Using PBEsol as implemented in VASP 6.6.1, we obtain the elastic constant C33, elastic constant C11, effective electron mass and bulk modulus of 7 crystals of space group P4/mmm that contain oxygen, shown in the table.

| crystal | C33 (GPa) | C11 (GPa) | electron mass (mₑ) | bulk modulus (GPa) |
|---|---|---|---|---|
| Lu2ScAlO6 | 398 | 343.7 | 0.463 | 196 |
| Ba2HfPbO6 | 276 | 285.7 | 0.181 | 145 |
| NaLaSn2O6 | 295 | 300.9 | 0.219 | 159 |
| BaSrZr2O6 | 332 | 331.3 | 0.478 | 163 |
| RbLaSn2O6 | 302 | 285.5 | 0.199 | 155 |
| KLaSn2O6 | 301 | 293.6 | 0.210 | 157 |
| CaTaNO2 | 454 | 460.2 | 0.356 | 213 |

The effective electron mass ranges from 0.181 mₑ for Ba2HfPbO6 to 0.478 mₑ for BaSrZr2O6. In most cases, the crystal with the larger effective electron mass also has the higher bulk modulus. The tendency does not hold for BaSrZr2O6 and CaTaNO2. With an effective electron mass of 0.478 mₑ, BaSrZr2O6 exceeds CaTaNO2 (0.356 mₑ) in this respect, but its bulk modulus of 163 GPa is lower than that of CaTaNO2, which is 213 GPa. Crystals that contain lanthanum, 3 in number, reach a mean effective electron mass of 0.209 mₑ, while the others reach 0.369 mₑ.